For 9 crystals of space group Pm that contain germanium, the formation energy, mean nearest-neighbour distance and lattice parameter b were calculated with PBEsol using CP2K 2026.2, and the values are given below. The values of mean atomic mass were obtained from the formula, not from the calculations.

| crystal | formation energy (eV/atom) | mean nearest-neighbour distance (Å) | mean atomic mass (u) | b (Å) |
|---|---|---|---|---|
| CoNi2PtGe4 | -0.34 | 2.36 | 82.74 | 3.53 |
| Ni3PtGe4 | -0.36 | 2.38 | 82.71 | 3.55 |
| SiGe | 0.03 | 2.40 | 50.36 | 3.96 |
| Ti2Ni2Si3Ge | -0.46 | 2.41 | 46.25 | 2.86 |
| TiNiSiGe | -0.42 | 2.42 | 51.82 | 2.93 |
| Ir4Si3Ge | -0.56 | 2.43 | 115.72 | 3.36 |
| Hf2Ni2Si3Ge | -0.44 | 2.44 | 78.91 | 2.97 |
| Zr2Ni2Si3Ge | -0.45 | 2.45 | 57.09 | 2.95 |
| SiGe4Sn2Pb | 0.17 | 2.58 | 95.40 | 4.30 |

- Crystals with a larger lattice parameter b tend to have a higher formation energy as well.
- This tendency is not followed by Ir4Si3Ge and TiNiSiGe. Although Ir4Si3Ge has the larger lattice parameter b (3.36 Å, compared with 2.93 Å for TiNiSiGe), its formation energy of -0.56 eV/atom is lower than the -0.42 eV/atom of TiNiSiGe.
- The formation energy is seen to rise at every step of the series Ti2Ni2Si3Ge -0.46 eV/atom, Zr2Ni2Si3Ge -0.45 eV/atom, Hf2Ni2Si3Ge -0.44 eV/atom, in which a single element is replaced by the next one down its group.
- A mean formation energy of -0.41 eV/atom is found for the 6 crystals that contain nickel, compared with -0.12 eV/atom for the rest.